We calculate the outward shift of the neighbours and maximum shift of a host atom of 10 point defects in crystals that contain indium with PBE in VASP 6.6.1 and collect the values in the table below.

```
crystal     crystal structure                                               defect  mean outward shift of neighbours (Å)  max. shift of a host atom (Å)
In3AsP2                  C222            P vacancy (site 1 of 3), cell of 23 atoms                                 -0.13                          0.475
AlInCu2O4               P-3m1  O vacancy (next to 3 Al and 1 Cu), cell of 31 atoms                                 -0.10                          0.460
BaSrIn4As4              P-3m1           As vacancy (site 2 of 2), cell of 29 atoms                                 -0.31                          0.315
Sc3AlIn2N6               P4mm           Sc vacancy (site 2 of 3), cell of 47 atoms                                  0.16                          0.258
In4PN3                  P-43m                   In-on-P antisite, cell of 32 atoms                                  0.21                          0.214
In4Sb2AsP               P-42m                  In-on-As antisite, cell of 32 atoms                                  0.11                          0.209
Sc5InN6                  Cmmm            N vacancy (site 4 of 4), cell of 23 atoms                                  0.02                          0.184
InGaZnO4                  R3m                  In-on-Ga antisite, cell of 28 atoms                                  0.13                          0.154
In6Sb5As                P-4m2    As-on-Sb antisite (site 1 of 3), cell of 24 atoms                                 -0.13                          0.133
YInN2                  P4/mmm                   In-on-Y antisite, cell of 32 atoms                                 -0.01                          0.064
```

- The outward shift of the neighbours peaks at 0.21 Å for the In-on-P antisite in In4PN3 and bottoms out at -0.31 Å for the As vacancy in BaSrIn4As4.
- Across these crystals, the maximum shift of a host atom does not follow the outward shift of the neighbours in any clear way.
- Averaged over the 4 crystals that contain arsenic, the outward shift of the neighbours is -0.12 Å. The remaining crystals average 0.07 Å.